**Crystals of space group P-43m: minimum optical phonon frequency and elastic constant C12**

This table holds calculated minimum optical phonon frequency and elastic constant C12 for 12 crystals of space group P-43m. The method is PBE, and the program is the unnamed code.

\begin{tabular}{lrr}
\hline
crystal & min. optical phonon at Γ (cm⁻¹) & C12 (GPa) \\
\hline
Al3BN4 & 332.79 & 160 \\
SnC7 & 303.21 & 146 \\
Al3BP4 & 156.73 & 67 \\
SiSn3C4 & 138.30 & 98 \\
Si7Ge & 118.94 & 54 \\
Al3BAs4 & 104.52 & 53 \\
GeSn4C3 & 90.28 & 64 \\
GePb4C3 & 54.28 & 46 \\
NbAg3Se4 & 41.04 & 9 \\
Na3CuBr4 & 37.55 & 17 \\
NbAu3Se4 & 31.15 & 16 \\
Na3CuI4 & 27.64 & 13 \\
\hline
\end{tabular}

Minimum optical phonon frequency ranges from 27.64 cm⁻¹ for Na3CuI4 to 332.79 cm⁻¹ for Al3BN4. Crystals with a higher minimum optical phonon frequency mostly have a higher elastic constant C12 as well. Against this tendency, the minimum optical phonon frequency of NbAg3Se4 exceeds that of NbAu3Se4 (41.04 cm⁻¹ against 31.15 cm⁻¹), while its elastic constant C12 is lower: 9 GPa against 16 GPa. The 3 crystals that contain boron have a mean minimum optical phonon frequency of 198.01 cm⁻¹. The others average 93.60 cm⁻¹.